Here are 6 crystals of four elements. The columns show density and volume per atom. These are calculated values. The method is MACE-MPA-0+D3(BJ), and the program is MACE 0.3.16.

| crystal | density (g/cm³) | volume per atom (Å³) |
|---|---|---|
| Li2TiTeO6 (R3) | 4.722 | 10.035 |
| Mg2SiSnO6 (R3) | 4.787 | 10.107 |
| NaLiTa2O6 (Cmmm) | 6.905 | 11.731 |
| LiNbSO (C2/m) | 4.786 | 12.828 |
| BaSr2Hf3O9 (P4/mmm) | 7.738 | 14.192 |
| WMoSe2S2 (P3m1) | 7.262 | 19.126 |

BaSr2Hf3O9 has the highest density in the table, at 7.738 g/cm³. Li2TiTeO6 has the lowest, at 4.722 g/cm³. The density tends to follow the volume per atom. Crystals whose volume per atom is larger mostly have a density that is higher. An exception is LiNbSO compared with Mg2SiSnO6. Its volume per atom is larger: 12.828 Å³ versus 10.107 Å³. Its density is lower: 4.786 g/cm³ versus 4.787 g/cm³. Density in g/cm³ equals 1.6605 times the mean atomic mass over the volume per atom. The mass is in u. The volume is in Å³.